## Lattice parameter c, volume per atom and band gap of crystals of space group P-6

Below are 8 crystals of space group P-6. For each one the table gives the lattice parameter c, volume per atom and band gap, as calculated with PBE+D3(BJ) in VASP.

| crystal | c (Å) | volume per atom (Å³) | band gap (eV) |
|---|---|---|---|
| AlGa2B3N6 | 6.80 | 11.859 | 2.626 |
| AlIn2B3N6 | 6.77 | 12.696 | 2.050 |
| Sc2AlB3N6 | 6.44 | 11.947 | 1.385 |
| Sr6AlGaN6 | 5.38 | 18.951 | 0.564 |
| Ba3Na3BiP2 | 4.79 | 30.483 | 0.495 |
| Si4GeC7 | 6.59 | 12.939 | 0.286 |
| Si4SnC7 | 6.51 | 13.221 | 0.240 |
| Si4PbC7 | 6.55 | 13.453 | 0.230 |

Crystals with a larger lattice parameter c tend to have a smaller volume per atom, though there are exceptions. Exceptions exist. For Si4GeC7, the lattice parameter c is 6.59 Å and the volume per atom 12.939 Å³, for Sc2AlB3N6 they are 6.44 Å and 11.947 Å³, so the lattice parameter c of Si4GeC7 is larger while its volume per atom is larger.